Listed are 9 crystals of two elements with their shear modulus and elastic constant C12, as calculated by MS2 in GPAW 26.7.0.

| crystal | structure | shear modulus (GPa) | C12 (GPa) |
|---|---|---|---|
| BP | wurtzite | 176.29 | 62.0 |
| BAs | wurtzite | 138.36 | 60.5 |
| NbMo | CsCl type | 86.56 | 141.9 |
| ZnO | rock salt | 71.67 | 152.9 |
| GaAs | zinc blende | 44.58 | 53.5 |
| AlSb | zinc blende | 32.51 | 42.5 |
| Mg2Sn | antifluorite | 26.47 | 29.9 |
| CdSe | wurtzite | 14.48 | 44.2 |
| CdTe | wurtzite | 13.79 | 33.5 |

Values of the shear modulus range from 13.79 GPa for CdTe to 176.29 GPa for BP. Crystals with a higher elastic constant C12 tend to have a higher shear modulus as well, though not without exceptions. One departure from this is found for ZnO compared with BP. The elastic constant C12 is higher for ZnO (152.9 GPa against 62.0 GPa), but the shear modulus is lower (71.67 GPa against 176.29 GPa).